## Results for crystals that contain fluorine: mean nearest-neighbour distance, density and minimum direct gap

Calculations with PBEsol+D3(BJ) in GPAW give the mean nearest-neighbour distance, density and minimum direct gap of 8 crystals that contain fluorine. The table collects the results.

| crystal | structure | mean nearest-neighbour distance (Å) | density (g/cm³) | minimum direct gap (eV) |
|---|---|---|---|---|
| KF | rock salt | 2.6128 | 2.70 | 6.393 |
| MgZnF4 | Cmmm | 1.9910 | 4.12 | 4.874 |
| BaClF | P4/nmm | 2.7846 | 4.82 | 5.175 |
| MgF2 | rutile | 1.9716 | 3.21 | 6.984 |
| BaBrF | P4/nmm | 2.8542 | 5.49 | 4.618 |
| KCdF3 | cubic perovskite | 2.3552 | 4.21 | 4.895 |
| BaIF | P4/nmm | 2.9377 | 5.85 | 3.644 |
| NaBiF6 | R-3 | 2.0435 | 4.75 | 3.242 |

Among these crystals, the density of BaIF is highest, namely 5.85 g/cm³. That of KF is lowest, namely 2.70 g/cm³. A trend is visible. Crystals with a larger mean nearest-neighbour distance mostly show a higher density.

Not every pair follows this. KF has a mean nearest-neighbour distance of 2.6128 Å, and MgZnF4 one of 1.9910 Å. The density of KF is lower, however, at 2.70 g/cm³ compared with 4.12 g/cm³. On average, the density is 5.39 g/cm³ for the 3 crystals that contain barium, and 3.80 g/cm³ for the rest. In the series BaClF 4.82 g/cm³, BaBrF 5.49 g/cm³, BaIF 5.85 g/cm³, one element is replaced by the next one down its group. With each step, the density increases.